For 9 crystals that contain gallium, the table gives the Fermi velocity, mean nearest-neighbour distance and density of states near the Fermi level as calculated with PBEsol in GPAW. Only the formula is needed for the mean atomic mass, so it does not depend on the calculations.

| crystal | mean atomic mass (u) | mean Fermi velocity (×10⁵ m/s) | mean nearest-neighbour distance (Å) | DOS within 0.2 eV of the Fermi level (states/eV per atom) |
|---|---|---|---|---|
| CaGa (Cmcm) | 54.9 | 5.29 | 2.8991 | 0.471 |
| AlGa (CsCl type) | 48.4 | 16.16 | 2.8247 | 0.402 |
| Li2GaAu (F-43m) | 70.1 | 10.39 | 2.6730 | 0.295 |
| AlGaSbAs (C2/m) | 73.3 | 10.87 | 2.7280 | 0.344 |
| GaMo2C (R3m) | 68.4 | 4.59 | 2.2571 | 0.520 |
| ScTaGa2 (Pmmm) | 91.3 | 4.21 | 2.8203 | 0.621 |
| Ga2SbBr (R-3m) | 85.3 | 6.09 | 2.8562 | 0.479 |
| Ga3Co (P4/mmm) | 67.0 | 6.05 | 2.5451 | 0.503 |
| GaAgC (half-Heusler) | 63.2 | 6.33 | 2.3641 | 0.187 |

For these crystals, the mean nearest-neighbour distance does not follow the Fermi velocity in any clear way. Of all the crystals listed, CaGa has the largest mean nearest-neighbour distance (2.8991 Å) and GaMo2C the smallest (2.2571 Å).